**Electron affinity, band gap and ionisation energy for a set of films that contain lead**

The table below lists the electron affinity, band gap and ionisation energy of 13 films that contain lead, all calculated with HSE06 in VASP. These calculations start from structures that had already been relaxed with r2SCAN.

```
crystal          crystal structure    film  electron affinity (eV)  band gap (eV)  ionisation energy (eV)
SnPbTeSe(100)               P4/nmm   6.6 Å                     3.8          0.692                    4.50
Pb4Te2SeS(010)                C2/m   6.6 Å                     4.2          0.396                    4.63
Sn4PbTe4Se(100)             I4/mmm   8.8 Å                     3.9          0.865                    4.72
PbSe(001)                rock salt  12.5 Å                     3.3          1.566                    4.84
CdPb4Te5(110)                 I4/m  14.2 Å                     3.6          1.235                    4.86
Pb3TeSe2(010)                 C2/c  19.8 Å                     4.1          0.826                    4.96
SnPb4Te5(11-20)               R-3m   4.5 Å                     3.5          1.554                    5.02
SnPb2Se3(100)               I4/mmm   4.3 Å                     3.2          1.931                    5.10
PbTe(010)                NiAs type   7.7 Å                     4.0          1.090                    5.12
MgPb3S4(10-10)                R-3m   5.8 Å                     4.2          0.926                    5.16
CdPbTeSe(11-20)                R3m   4.3 Å                     3.2          2.395                    5.56
PbHBrO(100)                   Pnma   3.6 Å                     3.0          3.635                    6.59
PbO2(110)                   rutile  14.1 Å                     7.8          0.683                    8.45
```

As a rough rule in this table, the electron affinity is smaller for crystals whose band gap is larger, although not every pair follows it. One pair that goes against the trend is MgPb3S4(10-10) and SnPbTeSe(100). The band gap is 0.926 eV for MgPb3S4(10-10) and 0.692 eV for SnPbTeSe(100), while the electron affinity is 4.2 eV and 3.8 eV, so the electron affinity of MgPb3S4(10-10) is larger despite its larger band gap. PbHBrO(100) has the largest band gap in the table at 3.635 eV, while Pb4Te2SeS(010) has the smallest at 0.396 eV. SnPbTeSe(100) and PbO2(110) are close in band gap (0.692 eV compared with 0.683 eV) while their electron affinity values, 3.8 eV and 7.8 eV, are well apart.